Crystals that contain oxygen and their band gap and effective hole mass

This update covers 8 crystals that contain oxygen, with the band gap and effective hole mass of each calculated with LAK in VASP. All geometries come from an earlier relaxation with PBEsol.

```
crystal             band gap (eV)  hole mass (mₑ)
Si2CO6 (C2)                  7.07            2.77
ZrTiGe2O6 (R3m)              2.70            1.42
AuBiO2 (P3m1)                1.17            1.26
La8TeSe2SO8 (C2/m)           2.65            0.86
ZrTiO4 (R-3m)                2.11            0.66
Ti2SnPb3O9 (P4mm)            2.21            0.63
ZrTiPb2O6 (P4/mmm)           2.20            0.49
Sr2NbBiO6 (P4/mmm)           0.31            0.21
```

On the whole, the effective hole mass follows the band gap upward, although some crystals may not fit the trend. Ti2SnPb3O9 and AuBiO2 go against this. The band gap of Ti2SnPb3O9 is larger (2.21 eV versus 1.17 eV), but its effective hole mass, 0.63 mₑ, is smaller than the 1.26 mₑ of AuBiO2. Si2CO6 comes out on top for band gap with 7.07 eV, while Sr2NbBiO6 sits at the bottom with 0.31 eV.